**Formation energy and volume per atom of crystals of three elements**

The table lists the formation energy and volume per atom of 12 crystals of three elements, calculated with PET-MAD-S 1.6 in UPET 0.3.1.

| crystal | formation energy (eV/atom) | volume per atom (Å³) |
|---|---|---|
| AuPdSn2 (P-3m1) | -0.31 | 21.395 |
| TaSF2 (P4/mmm) | -2.21 | 19.322 |
| AuB3P3 (Pm) | 0.12 | 16.516 |
| SrCa3S4 (Pm-3m) | -2.47 | 24.401 |
| ScHfN2 (P4/nmm) | -2.12 | 11.457 |
| Li2PtF6 (P4_2/mnm) | -2.37 | 10.861 |
| Hf2TiN3 (Immm) | -1.93 | 11.005 |
| WMoN2 (Imm2) | -0.32 | 10.104 |
| BaAgSb (P6_3/mmc) | -0.94 | 31.728 |
| NbAl10W (P312) | -0.21 | 15.517 |
| InB4N5 (R3m) | -0.59 | 7.458 |
| In4Te3S (Cmmm) | -0.43 | 31.541 |

A clear trend of the formation energy with the volume per atom is not found for these crystals.